This table gathers calculated band gaps for 7 crystals of space group Cmc2_1. The calculations were done in VASP with mBJ. We took the crystal structures as relaxed beforehand with r2SCAN. The mean atomic mass in the table is not a result of the calculations. It follows directly from the formula.

```
crystal	mean atomic mass (u)	band gap (eV)
Na2GeO3	28	6.013
Li2GeO3	22	5.882
Hf3N2O3	76	4.509
Zr3N2O3	44	3.533
Zn3Te2S	81	2.790
Ga3AsN2	52	2.387
Cs2Te3	130	0.951
```

Na2GeO3 has the largest band gap here, 6.013 eV, while Cs2Te3 has the smallest band gap, 0.951 eV. Crystals with a higher mean atomic mass mostly have a smaller band gap. Not every pair fits. Na2GeO3 has a mean atomic mass of 28 u and Li2GeO3 one of 22 u, so the mean atomic mass of Na2GeO3 is higher, but the band gap of Na2GeO3 is larger: 6.013 eV, compared with 5.882 eV for Li2GeO3. Among the crystals that contain oxygen, 4 in all, the mean band gap is 4.984 eV, while the remaining crystals average 2.043 eV.